Mean nearest-neighbour distance, effective electron mass and formation energy of crystals of four elements

Here are 6 crystals of four elements with their mean nearest-neighbour distance, effective electron mass and formation energy. The values were calculated with LDA, using SIESTA 5.4.2.

| crystal | mean nearest-neighbour distance (Å) | electron mass (mₑ) | formation energy (eV/atom) |
|---|---|---|---|
| Mg2ZnCdS4 (Cm) | 2.38 | 0.19 | -1.16 |
| ScAl2GaO6 (R3) | 1.88 | 0.49 | -3.40 |
| Ba3CaZr4O12 (P-42m) | 2.19 | 0.71 | -3.76 |
| YInGe2O7 (C2) | 1.84 | 0.34 | -2.40 |
| HfZn4SiO8 (I-4) | 1.82 | 0.34 | -2.39 |
| BaSrZr2O6 (Imm2) | 2.18 | 0.63 | -3.81 |

On the whole, the effective electron mass goes down as the formation energy goes up: where the formation energy is higher, the effective electron mass is mostly smaller. An example that does not fit is Ba3CaZr4O12, whose formation energy of -3.76 eV/atom is higher than the -3.81 eV/atom of BaSrZr2O6, while its effective electron mass, at 0.71 mₑ, is larger than the 0.63 mₑ of BaSrZr2O6. The formation energy ranges from -3.81 eV/atom for BaSrZr2O6 up to -1.16 eV/atom for Mg2ZnCdS4.